## Calculated density and volume per atom for crystals of two elements

For 16 crystals of two elements, SevenNet-0 calculations in SevenNet yield the density and volume per atom shown in the table.

```
crystal              density (g/cm³)  volume per atom (Å³)
Rh3Mo (P6_3/mmc)              11.605                 14.48
Th2Zn (I4/mcm)                10.870                 26.96
BaPt5 (P6/mmm)                15.428                 19.96
Au2Pb (cubic Laves)           14.937                 22.28
ZnS (P6_3mc)                   3.995                 20.25
TiCu (P4/nmm)                  6.431                 14.38
TaPd3 (I4/mmm)                13.286                 15.63
CuBr (zinc blende)             5.152                 23.12
LiI (rock salt)                4.065                 27.33
NiSe (NiAs type)               7.416                 15.41
CrSb2 (Pnn2)                   7.163                 22.84
ThAu2 (P6/mmm)                15.205                 22.79
AgP2 (P2_1/c)                  4.987                 18.85
IrO2 (fluorite)               12.360                 10.04
ZnTe (P6_422)                  6.005                 26.68
ThB6 (Pm-3m)                   7.103                  9.91
```

- Across the table, the density and the volume per atom vary without a clear connection.
- The density follows from two numbers: the mean atomic mass and the volume per atom. Dividing the first, in u, by the second, in Å³, and multiplying by 1.6605 yields g/cm³.
- BaPt5 tops the table in density with 15.428 g/cm³. ZnS sits at the bottom with 3.995 g/cm³.
- CrSb2 and ThB6 have nearly the same density, 7.163 g/cm³ and 7.103 g/cm³, but clearly different volumes per atom, 22.84 Å³ and 9.91 Å³.